The following table holds calculated values. It gives the lattice parameter a and lattice parameter b for 7 crystals of space group Pmma that contain platinum. The calculations used PBEsol in the unnamed plane-wave code. The mean atomic mass is fixed by the composition. It was not calculated.

```
crystal   mean atomic mass (u)  a (Å)  b (Å)
MnPtSe2                    102  5.519  3.638
PtSi                       112  4.750  2.833
MnPtTeSe                   114  5.501  3.733
TiPt                       121  4.572  2.742
VPt                        123  4.352  2.669
MnPtTe2                    126  5.515  4.130
PtMo                       146  4.456  2.718
```

The table shows a tendency. The lattice parameter a mostly grows with the lattice parameter b. MnPtTeSe and MnPtSe2 go against this tendency. The lattice parameter b of MnPtTeSe is larger, at 3.733 Å against 3.638 Å. Yet its lattice parameter a is smaller, at 5.501 Å against 5.519 Å.